Listed below are 9 crystals of space group P4mm together with their Drude plasma energy and elastic constant C12. Each value is the result of an r2SCAN calculation performed in the unnamed code.

| crystal | Drude plasma energy (eV) | C12 (GPa) |
|---|---|---|
| PtRhMo2 | 5.9 | 98.0 |
| TiWGe2 | 5.3 | 102.7 |
| PtRhRu2 | 8.2 | 113.7 |
| IrRuSiGe | 5.9 | 118.5 |
| CuPtIrRu | 5.9 | 123.1 |
| TaWSi2Ge2 | 3.9 | 130.9 |
| Al3CoNiPt | 5.1 | 131.3 |
| PtRhIr2 | 7.8 | 158.1 |
| TaW2Mo | 7.1 | 178.3 |

No clear relation between the elastic constant C12 and the Drude plasma energy can be seen in this table. No crystal in the table exceeds the elastic constant C12 of TaW2Mo, which is 178.3 GPa, and none falls below that of PtRhMo2, which is 98.0 GPa.